The following table lists 9 crystals of two elements together with their degree of spin polarisation near the Fermi level, net spin moment per atom and density of states near the Fermi level, values that were obtained from PBE calculations carried out in SIESTA 5.4.2. Structural relaxation had been performed earlier with PBEsol, and the resulting crystal structures were used as they were.

```
crystal,structure,degree of spin polarisation (%),net moment per atom (μB),DOS within 0.2 eV of the Fermi level (states/eV per atom)
Fe3Rh,Fm-3m,13.9,2.30,0.5
FeCo2,P-3m1,61.6,1.91,1.0
FeCo3,Cmmm,66.0,1.83,1.0
FeCo4,C2/m,68.3,1.81,0.9
Fe3Ni2,P4/mmm,26.6,1.75,0.6
CrSn2,P6_222,1.9,0.88,0.7
MnAs,Pnma,28.2,0.85,0.6
Fe2O3,R-3c,97.0,0.41,0.8
CoCu3,Cmcm,59.8,0.40,0.7
```

There is a general tendency for the density of states near the Fermi level to increase along with the degree of spin polarisation near the Fermi level: a higher degree of spin polarisation near the Fermi level usually goes together with a higher density of states near the Fermi level. An exception can be seen in Fe2O3 compared with FeCo2, since Fe2O3 has a higher degree of spin polarisation near the Fermi level (97.0 % as opposed to 61.6 %) but a lower density of states near the Fermi level (0.8 states/eV per atom as opposed to 1.0 states/eV per atom).